## Calculated distance to the site's neighbours and change in volume per atom of point defects in crystals that contain chromium

Calculations with UPET 0.3.1 at the PET-OMAD-S level have now been completed for 14 point defects in crystals that contain chromium, and the table gives their distance to the site's neighbours and change in volume per atom.

```
crystal   crystal structure                      defect  mean distance to neighbours (Å)  change in volume (%)
Cr2N                  P-31m   O-doped, cell of 27 atoms                             1.93                  0.42
CrB4                   Immm                     16.7% V                             2.17                  1.02
CrMo3CN3               P3m1   O-doped, cell of 32 atoms                             2.22                  0.17
CrW2MoN4              P-3m1                       25% O                             2.23                  1.89
Nb2Cr2CN               P4mm  Cl-doped, cell of 24 atoms                             2.35                  4.12
Cr                      bcc                     12.5% V                             2.45                  1.67
VCr               CsCl type  Ni-doped, cell of 32 atoms                             2.52                 -0.11
Cr3Ir                 Pm-3n  Pt-doped, cell of 32 atoms                             2.59                  0.21
Cr3Ga                 Pm-3n                      25% Hg                             2.63                  3.35
Cr3Si                 Pm-3n                    8.33% Nb                             2.66                  4.08
CrAl10W                P312  Ge-doped, cell of 36 atoms                             2.78                  0.17
NbCr2           cubic Laves   W-doped, cell of 24 atoms                             2.85                 -0.84
TaNbCr4               F-43m  Hf-doped, cell of 24 atoms                             2.90                  0.87
ZrCr2           cubic Laves   Y-doped, cell of 24 atoms                             3.00                  1.12
```

No clear connection between change in volume per atom and distance to the site's neighbours appears in these results.